## Computed density and mean nearest-neighbour distance for crystals that contain lead

The table lists the density and mean nearest-neighbour distance of 9 crystals that contain lead, calculated with AM05 in VASP. No calculation is involved in the mean atomic mass. It is fixed by the formula.

| crystal | structure | mean atomic mass (u) | density (g/cm³) | mean nearest-neighbour distance (Å) |
|---|---|---|---|---|
| YPb3 | Cu3Au type | 177.63 | 10.6 | 3.4024 |
| Cs2PbO3 | Cmcm | 86.84 | 6.3 | 2.4007 |
| HgPb2Se3 | P-3m1 | 141.98 | 8.8 | 2.9639 |
| Ga4Pb | P4/nbm | 97.22 | 7.6 | 2.7952 |
| SiGe2Pb | P-4m2 | 95.14 | 6.0 | 2.5210 |
| InPbTe2 | P4/mmm | 144.31 | 7.5 | 3.1700 |
| MgSnPb4S6 | P2/m | 97.01 | 6.7 | 2.8150 |
| Rb2PbO3 | Cmcm | 71.02 | 5.7 | 2.3305 |
| HgPdPb4 | I422 | 189.30 | 12.3 | 3.0173 |

Crystals with a higher mean atomic mass tend to have a larger mean nearest-neighbour distance as well. Ga4Pb has a higher mean atomic mass than MgSnPb4S6, 97.22 u against 97.01 u, but a smaller mean nearest-neighbour distance, 2.7952 Å against 2.8150 Å. This runs against the trend. The mean nearest-neighbour distance ranges from 2.3305 Å for Rb2PbO3 to 3.4024 Å for YPb3.